### Crystals that contain calcium, with calculated density and effective electron mass

GPAW was used to calculate the density and effective electron mass of 14 crystals that contain calcium with LDA, and the results were entered in the table.

| crystal | structure | density (g/cm³) | electron mass (mₑ) |
|---|---|---|---|
| CaZn2P2 | P-3m1 | 4.329 | 0.32 |
| BaCaScTaO6 | F-43m | 6.431 | 0.52 |
| Na2Ca3Te4 | P-43m | 3.234 | 0.30 |
| CaMg2C3N6 | C2/m | 2.534 | 0.85 |
| NaCaP | P-62m | 2.439 | 0.29 |
| Ca2AsCl | R-3m | 3.238 | 0.41 |
| CaZn3S4 | P3m1 | 3.655 | 0.19 |
| Ca4SiI4 | P-43m | 3.231 | 0.18 |
| Ca2AsBr | R-3m | 3.736 | 0.40 |
| Ca2ScTaO6 | Fm-3m | 5.414 | 0.51 |
| Ca2MgC3N6 | C2/m | 2.487 | 0.62 |
| CaSe | rock salt | 4.050 | 0.36 |
| K2CaH4 | I4/mmm | 1.612 | 0.93 |
| BaCaFeH6 | F-43m | 3.993 | 1.27 |

In these data, the density did not follow the effective electron mass in any recognisable way. The highest density was calculated for BaCaScTaO6, at 6.431 g/cm³, and the lowest density for K2CaH4, at 1.612 g/cm³.